Here are the maximum zone-centre phonon frequency without LO shift, Young's modulus and minimum optical phonon frequency of 14 crystals of space group Imma. None of these values is taken from experiment: each comes from my own PET-OMat-S calculation in UPET.

```
crystal    max. phonon at Γ, no LO shift (cm⁻¹)  Young's modulus (GPa)  min. optical phonon at Γ (cm⁻¹)
ZnSiH6                                   1898.9                  40.47                            56.65
Li2PtP2O7                                1149.4                  63.17                            71.28
ZnCoSiO4                                  718.8                 182.95                            94.82
NaMnFeO4                                  624.6                 120.09                           148.27
MnFeAgO4                                  600.7                 106.05                            84.55
TiMoN                                     587.2                 241.69                           128.45
LiCo2O4                                   559.6                 147.47                           148.65
TaNbV                                     367.4                 122.35                           122.37
PdWS4                                     355.3                  41.70                          −109.07
TiSnS4                                    336.3                  63.01                          −121.70
LiAuIr                                    268.8                 128.36                            28.35
LuCoRh                                    268.1                 125.68                            84.78
YZnSn                                     204.4                  47.54                           −40.46
SrFePt                                    185.1                 104.52                            68.26
```

In this table LiCo2O4 has the highest minimum optical phonon frequency, 148.65 cm⁻¹, and TiSnS4 the lowest, −121.70 cm⁻¹. Crystals with a higher Young's modulus mostly have a higher minimum optical phonon frequency as well. The tendency does not hold for LiAuIr and MnFeAgO4: although the Young's modulus of LiAuIr (128.36 GPa) is higher than that of MnFeAgO4 (106.05 GPa), the minimum optical phonon frequency of LiAuIr (28.35 cm⁻¹) is lower than that of MnFeAgO4 (84.55 cm⁻¹). The same happens for ZnCoSiO4 and NaMnFeO4. Of the two, ZnCoSiO4 has the higher Young's modulus (182.95 GPa, compared with 120.09 GPa for NaMnFeO4), and still its minimum optical phonon frequency, 94.82 cm⁻¹, is lower than the 148.27 cm⁻¹ I get for NaMnFeO4. I read the negative value among the phonon frequencies as an imaginary frequency. Its presence means the structure is unstable in this form. These results say nothing about whether each crystal can be made. A few exist only on paper.